All values in the table come from PBEsol calculations in GPAW, and they cover the lattice parameter c and mean nearest-neighbour distance of 7 crystals of space group C2/c that contain fluorine.

```
crystal,c (Å),mean nearest-neighbour distance (Å)
MgVF5,7.3469,1.9222
FeTeO4F,7.7459,1.8706
FeSbO2F2,5.4687,1.9653
VZnF5,7.4085,1.9246
K2HfF6,6.8680,2.2091
FeSO4F,7.3721,1.6186
Nb2O2F3,5.6651,1.9977
```

FeTeO4F has the largest lattice parameter c in the table, at 7.7459 Å, and FeSbO2F2 the smallest, at 5.4687 Å. Where the mean nearest-neighbour distance is larger, the lattice parameter c tends to be smaller. K2HfF6 and FeSbO2F2 go the other way. The mean nearest-neighbour distance is 2.2091 Å for K2HfF6 and 1.9653 Å for FeSbO2F2, so larger for K2HfF6, but the lattice parameter c of K2HfF6 is larger, 6.8680 Å against 5.4687 Å.